The table lists the formation energy, maximum zone-centre phonon frequency without LO shift and volume per atom of 10 crystals that contain zirconium, calculated with SevenNet-l3i5 in SevenNet. Unlike the other values, the mean atomic mass was not calculated but taken from the formula.

```
crystal            formation energy (eV/atom)  mean atomic mass (u)  max. phonon at Γ, no LO shift (cm⁻¹)  volume per atom (Å³)
Zr3GeO8 (Pmmm)                        -2.6865                 39.52                                665.14                  10.9
KSrZrNbO6 (F-43m)                     -2.8393                 40.68                                842.32                  14.1
Zr7P4O8 (P-1)                         -2.2980                 46.87                                616.90                  16.3
Sr2ZrSnO6 (Pmna)                      -2.7344                 48.12                                790.28                  14.1
ZrMoN2 (R-3m)                         -0.8879                 53.80                                426.87                  11.4
ZrSi5Ge6 (C2)                          0.1261                 55.62                                361.19                  22.9
Y2ZrPbO6 (I-42m)                      -2.6692                 57.22                                697.33                  15.1
ZrHf3O8 (P-43m)                       -3.4320                 62.89                                702.63                  11.2
Zr3Hf2CN4 (R-3m)                      -1.6159                 69.87                                580.61                  12.2
ZrHfPb2O6 (I4mm)                      -2.4959                 78.01                                780.05                  14.9
```

For KSrZrNbO6, a maximum zone-centre phonon frequency without LO shift of 842.32 cm⁻¹ is obtained, the highest in the table. The lowest, 361.19 cm⁻¹, is obtained for ZrSi5Ge6. The formation energy and the maximum zone-centre phonon frequency without LO shift tend to move in opposite directions, a higher formation energy usually being accompanied by a lower maximum zone-centre phonon frequency without LO shift. One departure from this is found for Sr2ZrSnO6 compared with ZrHf3O8. The formation energy is higher for Sr2ZrSnO6 (-2.7344 eV/atom against -3.4320 eV/atom), but the maximum zone-centre phonon frequency without LO shift is higher (790.28 cm⁻¹ against 702.63 cm⁻¹). Averaged over the 7 crystals that contain oxygen, the maximum zone-centre phonon frequency without LO shift is 727.81 cm⁻¹. For the remaining crystals the average is 456.22 cm⁻¹.